## Films with (110) faces: ionisation energy, band gap and electron affinity

We calculated ionisation energy, band gap and electron affinity for 12 films with (110) faces with HSE06, using VASP, and put the results in the table below. Before any of this, the crystal structures were relaxed using LDA.

```
crystal,crystal structure,film,ionisation energy (eV),band gap (eV),electron affinity (eV)
TiO2(110),I4_1/amd,5.3 Å,8.2,4.455,3.76
BeSe(110),zinc blende,3.6 Å,6.9,4.396,2.52
ZnTe(110),zinc blende,4.2 Å,5.8,3.331,2.46
CdTe(110),zinc blende,6.8 Å,5.7,2.290,3.39
InAlN2(110),I-42d,9.9 Å,6.0,2.232,3.78
GaCuSe2(110),I-42d,7.8 Å,5.8,2.200,3.57
CdO(110),zinc blende,7.1 Å,6.6,1.741,4.83
LuYN2(110),P4/mmm,7.1 Å,3.7,1.228,2.51
AlSb(110),zinc blende,10.8 Å,5.3,1.106,4.17
Zn2Ge2As3P(110),–,"8 Å, P at the surface",5.4,1.031,4.40
GaAs(110),Pa-3,9.7 Å,5.0,0.934,4.06
ScInN2(110),P4/mmm,4.5 Å,4.1,0.820,3.25
```

TiO2(110) has the largest band gap here, 4.455 eV. At the other end is ScInN2(110), with 0.820 eV. There's a general trend here: the larger the band gap, the higher the ionisation energy, more or less. CdTe(110) and CdO(110) don't follow the trend. The band gap of CdTe(110) is 2.290 eV, that of CdO(110) 1.741 eV, yet CdTe(110) has the lower ionisation energy: 5.7 eV against 6.6 eV.